The table lists mean nearest-neighbour distance and density for 10 crystals that contain zirconium. We compute all values with HSEsol in the unnamed plane-wave code.

| crystal | structure | mean nearest-neighbour distance (Å) | density (g/cm³) |
|---|---|---|---|
| Zr2GaC | P6_3/mmc | 2.45 | 6.6 |
| ZrTaC2 | P-3m1 | 2.26 | 10.5 |
| Zr2S | P6_3/mmc | 2.62 | 6.0 |
| Zr3Al3PdRh2 | P-62m | 2.64 | 7.3 |
| Zr2AlSi2 | Immm | 2.56 | 5.3 |
| ZrSiO4 | I4_1/amd | 1.70 | 4.7 |
| Zr2N | CdI2 type | 2.25 | 6.8 |
| Zr3Al3PdIr2 | P-62m | 2.65 | 9.2 |
| Zr2C | CdI2 type | 2.28 | 6.3 |
| Zr2C | R-3m | 2.27 | 6.4 |

Comparing the mean nearest-neighbour distance with the density across the table reveals no clear pattern. The mean nearest-neighbour distance spans from 1.70 Å for ZrSiO4 to 2.65 Å for Zr3Al3PdIr2.